Crystals of space group P-4m2: minimum direct gap and density

Set: 9 crystals of space group P-4m2. Quantities: minimum direct gap and density. Source: PBEsol calculations in CP2K.

```
crystal    minimum direct gap (eV)  density (g/cm³)
HfTiO4                       2.398            7.892
NaZnCuTe2                    0.252            5.341
NbAlO4                       2.185            5.191
MgZnO2                       1.709            4.186
ZrTiS4                       0.277            3.898
MgCdS2                       1.883            3.460
ScAlN2                       2.842            3.347
SiC3                         1.967            3.321
Si7Ge                        0.583            2.706
```

Of all entries, ScAlN2 shows the largest minimum direct gap, 2.842 eV. At the other end is NaZnCuTe2, with 0.252 eV. The density gives no useful guide to the minimum direct gap for these crystals.